**Surface energy, mean nearest-neighbour distance and work function for a set of films with (110) faces**

For 18 films with (110) faces, the surface energy, mean nearest-neighbour distance and work function were calculated with PBEsol using Quantum ESPRESSO. The results are collected in the following table.

```
crystal	crystal structure	film	surface energy (J/m²)	mean nearest-neighbour distance (Å)	work function (eV)
NiO2(110)	I4/m	6.7 Å	0.81	1.8350	7.4
CoNi(110)	P4/mmm	5.2 Å	2.87	2.4127	5.0
TiOs(110)	CsCl type	6.5 Å	3.24	2.6068	4.8
RuO2(110)	I4_1/amd	6.7 Å	1.69	1.9067	4.7
Ta2AlCu(110)	Pmmm	9.2 Å	2.29	2.6940	4.7
InPd(110)	CsCl type	13.8 Å	0.96	2.7620	4.6
Rh(110)	fcc	8.0 Å	2.87	2.5676	4.6
Al2Cu(110)	antifluorite	6.1 Å	1.45	2.4665	4.5
Al2Ru(110)	I4/mmm	17.7 Å	1.96	2.5500	4.5
MnPtAs(110)	half-Heusler	4.2 Å	1.26	2.4884	4.5
CoCuAg2(110)	P4mm	5.8 Å	1.42	2.5058	4.5
InCd(110)	P4/nmm	4.5 Å	0.60	3.0877	4.2
Sc2ZnPb(110)	P4/mmm	9.8 Å	1.04	2.9059	4.0
YVRu2(110)	P4/mmm	6.5 Å	1.79	2.5680	3.7
ZrPtSi(110)	half-Heusler	4.3 Å	2.09	2.4765	3.7
HfTiNbC3(110)	I4mm	4.5 Å	1.97	2.1407	3.4
Ti(110)	fcc	17.2 Å	2.09	2.8058	3.4
SrLi4N2(110)	I4_1/amd	6.7 Å	1.45	1.9747	3.1
```

The work function and the mean nearest-neighbour distance do not appear to be related in any clear way here.